Crystals of space group Pnnm that contain antimony: calculated lattice parameter b and lattice parameter c

Here are the lattice parameter b and lattice parameter c I calculated for 6 crystals of space group Pnnm that contain antimony, using PET-OMat-S as implemented in UPET.

```
crystal,b (Å),c (Å)
WSb2,7.0423,3.10
RuSb2,6.7074,3.24
FeSb2,6.4585,3.28
OsSb2,6.7313,3.28
CoSb2,6.4153,3.38
NiSb2,6.3963,3.84
```

WSb2 comes out with the largest lattice parameter b in the table (7.0423 Å), and NiSb2 with the smallest lattice parameter b (6.3963 Å). The lattice parameter b tends to move opposite to the lattice parameter c, in the sense that crystals whose lattice parameter c is larger mostly have a smaller lattice parameter b. OsSb2 and RuSb2 go against the trend. With a lattice parameter c of 3.28 Å, OsSb2 lies above RuSb2 at 3.24 Å, while its lattice parameter b is larger, at 6.7313 Å against 6.7074 Å.